The table below lists the mean nearest-neighbour distance and maximum atomic spin moment of 9 crystals that contain chromium, all of which I calculated with r2SCAN in VASP.

```
crystal     structure  mean nearest-neighbour distance (Å)  max. spin moment of an atom (μB)
Cr5Te8           C2/m                                 2.72                              3.42
CrSbO3            R3c                                 1.98                              2.79
CrPdO2           C2/m                                 1.98                              2.78
MnCrCo2Ge2      P-3m1                                 2.45                              3.57
Cr2HgS4        spinel                                 2.43                              3.07
CrN            I4/mmm                                 2.07                              2.66
KCrS2            R-3m                                 2.62                              3.10
CrBO3            R-3c                                 1.50                              2.90
CrCo2Se4         C2/m                                 2.42                              3.29
```

I found the largest mean nearest-neighbour distance for Cr5Te8, at 2.72 Å, while the smallest belongs to CrBO3, at 1.50 Å. As far as I can see, the mean nearest-neighbour distance tends to be larger where the maximum atomic spin moment is larger, with some exceptions. For CrBO3 and CrN, the relation is reversed. The maximum atomic spin moment of CrBO3 is larger (2.90 μB against 2.66 μB), but its mean nearest-neighbour distance is smaller (1.50 Å against 2.07 Å).